Computed mean nearest-neighbour distances for a set of crystals that contain thallium

For 7 crystals that contain thallium, we report the mean nearest-neighbour distances as obtained from calculations with PBEsol, run in Quantum ESPRESSO 7.5. The column with the mean atomic mass is taken from the formula of each crystal rather than from the calculations.

| crystal | mean atomic mass (u) | mean nearest-neighbour distance (Å) |
|---|---|---|
| YTl3 (Cu3Au type) | 175.5 | 3.3059 |
| YTl (CsCl type) | 146.6 | 3.2303 |
| TlPbBrCl2 (Pmma) | 112.5 | 2.9394 |
| MgZrTlIr (F-43m) | 128.0 | 2.8574 |
| InTlCu2Se4 (P222_1) | 95.3 | 2.4532 |
| AlTlP2 (R3m) | 73.3 | 2.4180 |
| CrTlF3 (cubic perovskite) | 62.7 | 2.2538 |

Of all entries, YTl3 has the largest mean nearest-neighbour distance, at 3.3059 Å, while CrTlF3 has the smallest mean nearest-neighbour distance, at 2.2538 Å. Across the table, crystals with a higher mean atomic mass tend to have a larger mean nearest-neighbour distance as well, although the trend is not strict. One departure from this trend is MgZrTlIr: its mean atomic mass of 128.0 u is higher than that of TlPbBrCl2 (112.5 u), yet its mean nearest-neighbour distance, 2.8574 Å, is smaller than the 2.9394 Å of TlPbBrCl2.